What follows is a set of 14 crystals of space group P312, with the elastic constant C44 and lattice parameter a of each worked out by calculation with MACE-MPA-0 in MACE.

\begin{tabular}{lrr}
\hline
crystal & C44 (GPa) & a (Å) \\
\hline
Al7Ni3WMo & 70 & 4.816 \\
TiAl10W & 70 & 4.905 \\
NbAl10W & 80 & 4.919 \\
Al7Rh3WMo & 72 & 4.934 \\
LaTiSO6 & 56 & 4.966 \\
PbSbPO6 & 38 & 5.022 \\
LuTiSeO6 & 74 & 5.068 \\
LuTiTeO6 & 82 & 5.247 \\
CaHfMoO6 & 34 & 5.339 \\
CaMoSnO6 & 35 & 5.366 \\
CaZrMoO6 & 28 & 5.380 \\
PbBiSbO6 & 33 & 5.518 \\
InAg5SbO6 & 17 & 5.780 \\
Co2Cu3AuSn6 & 36 & 7.148 \\
\hline
\end{tabular}

No crystal in the table has an elastic constant C44 above that of LuTiTeO6, which comes to 82 GPa, and none falls below that of InAg5SbO6, at 17 GPa. A larger lattice parameter a tends to go with a lower elastic constant C44 in this table. One pair that breaks the pattern is LuTiTeO6 and Al7Ni3WMo. Although LuTiTeO6 has a larger lattice parameter a (5.247 Å, compared with 4.816 Å for Al7Ni3WMo), its elastic constant C44 is higher (82 GPa, compared with 70 GPa). Among the 4 crystals that contain aluminium, the mean elastic constant C44 comes to 73 GPa, whereas the other crystals average 43 GPa. Al7Rh3WMo (4.934 Å) and PbSbPO6 (5.022 Å) are a near match in lattice parameter a. In elastic constant C44, however, they stand well apart, at 72 GPa and 38 GPa.